# Density, elastic constant C44 and elastic constant C33 of crystals that contain indium

Calculations with SevenNet-0+D3(BJ) in SevenNet give the density, elastic constant C44 and elastic constant C33 of the 14 crystals that contain indium listed in the table below.

| crystal | density (g/cm³) | C44 (GPa) | C33 (GPa) |
|---|---|---|---|
| In2TeSe (P-3m1) | 5.561 | 2.2 | 48.7 |
| InS (P6_3/mmc) | 4.634 | 8.3 | 55.0 |
| GaInS2 (P-6m2) | 4.356 | 10.0 | 53.0 |
| AlGa2InSbAs3 (R3m) | 5.126 | 14.6 | 98.9 |
| Al2GaIn4P7 (R3m) | 4.106 | 22.5 | 118.9 |
| In3As2P (I-4m2) | 5.328 | 24.8 | 76.9 |
| ScInO3 (R3m) | 5.305 | 49.5 | 239.7 |
| GaInBi2O6 (P-6m2) | 7.972 | 60.8 | 197.5 |
| AlIn3O6 (R3) | 6.586 | 62.7 | 212.6 |
| YGa2InO6 (P-3m1) | 5.984 | 85.3 | 238.0 |
| ScGa6InN8 (R-3m) | 7.064 | 85.7 | 419.5 |
| LuGa2InO6 (P-3m1) | 7.363 | 87.8 | 245.2 |
| ScAlInN3 (P3m1) | 5.875 | 89.2 | 376.5 |
| ScInN2 (I4_1/amd) | 6.502 | 100.1 | 302.4 |

- The density tends to follow the elastic constant C44. Crystals whose elastic constant C44 is higher mostly show a higher density, though not in every case.
- One departure from the rule is found in ScAlInN3, whose elastic constant C44 of 89.2 GPa is higher than the 60.8 GPa of GaInBi2O6, while its density of 5.875 g/cm³ is lower than the 7.972 g/cm³ of GaInBi2O6.
- The density spans a range from 4.106 g/cm³ for Al2GaIn4P7 up to 7.972 g/cm³ for GaInBi2O6.